For a first look at crystals that contain silicon, the table shows the shear modulus, elastic constant C33 and band gap of 11 of them, as calculated with r2SCAN in the unnamed plane-wave code. The mean atomic mass in the table is not a result of the calculations. It follows directly from the chemical formula.

```
crystal     structure  shear modulus (GPa)  C33 (GPa)  band gap (eV)  mean atomic mass (u)
FeSi2          P4/mmm               145.55        500           0.00                    37
PdSiGe          I-4m2                 6.81        140           0.00                    69
CoNi2IrSi8       R-3m                72.30        325           0.00                    49
NbMoSiC         P-6m2               114.40        333           0.00                    57
Co3IrSi4           R3               108.87        432           0.00                    60
W2SiC          P4/mmm                88.65        506           0.00                   102
Ir4SiGe3           R3                65.51        328           0.00                   127
Si3Sn           P-4m2                52.53        133           0.39                    51
Li2HgSiSe4      I-42m                16.38         46           1.60                    70
LaNbSi2O8       I-4m2                67.54        450           2.65                    35
SiO2           rutile               226.53        766           6.51                    20
```

There is a tendency here: a higher elastic constant C33 usually goes along with a higher shear modulus. Here is one case that does not fit: the elastic constant C33 is 506 GPa for W2SiC and 333 GPa for NbMoSiC, while the shear modulus is 88.65 GPa for W2SiC and 114.40 GPa for NbMoSiC, so W2SiC has the lower shear modulus of the two. Of all the crystals in the table, SiO2 has the highest elastic constant C33, 766 GPa, and Li2HgSiSe4 has the lowest, 46 GPa.